### Calculated substitution energy and change in volume per atom across point defects in crystals that contain gallium

This table gathers 10 point defects in crystals that contain gallium and gives the substitution energy and change in volume per atom of each, as SevenNet-0 predicts them in SevenNet.

| crystal | crystal structure | defect | substitution energy (eV) | change in volume (%) |
|---|---|---|---|---|
| Al2Ga3N5 | I-4m2 | Pb-doped, cell of 50 atoms | 3.8 | 2.01 |
| AlGa5N6 | P3m1 | Cd-doped, cell of 48 atoms | 3.3 | 1.62 |
| Ti2AlGa | Pmmm | Hg-doped, cell of 32 atoms | 0.7 | 0.78 |
| AlGaAg2Se4 | I-4 | Ge-doped, cell of 32 atoms | 1.1 | 0.54 |
| Ga3SbAsP | P3m1 | Te-doped, cell of 24 atoms | -0.4 | 0.46 |
| AlGa5As6 | P3m1 | Ge-doped, cell of 36 atoms | 0.7 | 0.17 |
| Ga2InAs3 | Imm2 | Ge-doped, cell of 30 atoms | 0.7 | 0.13 |
| GaInSb2 | P-4m2 | Ru-doped, cell of 32 atoms | 1.6 | -1.06 |
| Al2GaInO6 | R3 | Si-doped, cell of 40 atoms | -1.4 | -1.11 |
| Ga3Pt2 | P-3m1 | Ni-doped, cell of 30 atoms | 0.6 | -1.39 |

The substitution energy ranges from -1.4 eV for Si-doped Al2GaInO6 up to 3.8 eV for Pb-doped Al2Ga3N5. Where the substitution energy is higher, the change in volume per atom tends to be larger too. Compare Ru-doped GaInSb2 with Hg-doped Ti2AlGa. The substitution energy is higher for Ru-doped GaInSb2, 1.6 eV against 0.7 eV, and still the change in volume per atom of Ru-doped GaInSb2 is smaller: -1.06 % against 0.78 %. These are neutral defects, with energies given for atoms exchanged with the pure elements.